The 11 crystals of space group R-3 that contain oxygen in the table are listed with their band gaps. These were obtained from calculations with r2SCAN in the unnamed code. The structures used here are those relaxed with PBEsol. The mean atomic mass requires no calculation beyond the formula.

| crystal | mean atomic mass (u) | band gap (eV) |
|---|---|---|
| TiAlBi2O6 | 58.88 | 0.00 |
| CdSnO3 | 55.82 | 1.77 |
| WTeO6 | 50.93 | 2.30 |
| CdTiO3 | 41.65 | 3.55 |
| ZnGeO3 | 37.20 | 3.10 |
| TiNiO3 | 30.91 | 2.04 |
| InCuC2O6 | 29.84 | 0.56 |
| GaCuC2O6 | 25.33 | 0.92 |
| FeNiC2O6 | 23.46 | 0.00 |
| AlCuC2O6 | 21.05 | 1.70 |
| Al2O3 | 20.39 | 6.78 |

The band gap decreases at every step along AlCuC2O6 1.70 eV, GaCuC2O6 0.92 eV, InCuC2O6 0.56 eV, where only one element changes down a group. The mean atomic mass does not follow the band gap in any evident way in this table.